Calculated minimum optical phonon frequency, maximum zone-centre phonon frequency without LO shift and density of elemental crystals

Each row of the table below is one of 14 elemental crystals. The columns give the minimum optical phonon frequency, maximum zone-centre phonon frequency without LO shift and density, which we calculated with PBEsol in CP2K.

```
crystal  structure  min. optical phonon at Γ (cm⁻¹)  max. phonon at Γ, no LO shift (cm⁻¹)  density (g/cm³)
Fe             hcp                            247.7                                   339              9.4
Co             hcp                            158.9                                   256              9.4
Ni             hcp                            147.3                                   298              9.4
S           P3_121                            136.9                                   461              2.3
Se          P3_121                            133.4                                   197              5.5
Ir             hcp                            127.2                                   207             22.7
Ti             hcp                            123.0                                   194              4.7
Y              hcp                             89.9                                   156              4.7
Te          P3_121                             75.5                                   121              6.4
Ag             hcp                             71.9                                   176             10.5
Hf             hcp                             71.1                                    75             13.6
Zr             hcp                             60.7                                   165              6.7
Au             hcp                             42.0                                   152             19.2
La             hcp                             32.6                                    80              6.3
```

Of all the crystals, Ir had the highest density (22.7 g/cm³), while S had the lowest (2.3 g/cm³). We looked for a trend between the minimum optical phonon frequency and the density and did not find one in this table.